Crystals of space group P4/mmm that contain hydrogen: formation energy and lattice parameter a

The formation energy and lattice parameter a given here for 7 crystals of space group P4/mmm that contain hydrogen are computed values. They come from PBE calculations carried out with SIESTA. The mean atomic mass is not a calculated result. It follows directly from the chemical formula.

\begin{tabular}{lrrr}
\hline
crystal & mean atomic mass (u) & formation energy (eV/atom) & a (Å) \\
\hline
YH2F & 27 & -1.621 & 4.2595 \\
ScH2F & 16 & -1.535 & 3.8949 \\
LaH2F & 40 & -1.525 & 4.6202 \\
Ca2AsH & 39 & -0.984 & 4.7745 \\
InH2F & 34 & -0.668 & 3.8100 \\
Mg2AsH & 31 & -0.413 & 4.2902 \\
CaMgH4 & 11 & -0.372 & 3.5903 \\
\hline
\end{tabular}

The lattice parameter a of Ca2AsH is the largest in this set, at 4.7745 Å. At the other end, CaMgH4 has a lattice parameter a of 3.5903 Å. Sorting by mean atomic mass roughly sorts the crystals by lattice parameter a as well. Where the mean atomic mass is higher, the lattice parameter a is usually larger. InH2F and YH2F run against this trend. InH2F has the higher mean atomic mass (34 u against 27 u). Yet its lattice parameter a is smaller, at 3.8100 Å against 4.2595 Å.